Computed density and lattice parameter a of crystals of space group P-43m that contain sulfur

Calculations with LDA, performed in GPAW, yield the density and lattice parameter a of the 8 crystals of space group P-43m that contain sulfur listed below. Mean atomic masses are included for reference. They are fixed by the formula and are not calculated quantities.

```
crystal  mean atomic mass (u)  density (g/cm³)  a (Å)
VCu3S4                     46             4.24   5.25
NbCu3S4                    51             4.46   5.35
NbAg3S4                    68             4.56   5.83
TaCu3S4                    62             5.38   5.36
Cd4TeS3                    84             5.42   5.91
Cd4Te3S                   108             5.94   6.23
Hg4TeS3                   128             7.98   5.98
Hg4Te3S                   152             8.17   6.28
```

With respect to the lattice parameter a, the extremes are Hg4Te3S at 6.28 Å and VCu3S4 at 5.25 Å. A larger lattice parameter a goes, as a rule, with a higher mean atomic mass. A counterexample is provided by Cd4Te3S and Hg4TeS3. The lattice parameter a is 6.23 Å for Cd4Te3S and 5.98 Å for Hg4TeS3, so that of Cd4Te3S is larger. The mean atomic mass is 108 u for Cd4Te3S and 128 u for Hg4TeS3, so that of Cd4Te3S is lower. The series VCu3S4 5.25 Å, NbCu3S4 5.35 Å, TaCu3S4 5.36 Å differs in one element only, taken from successive periods of the same group. The lattice parameter a increases monotonically along it.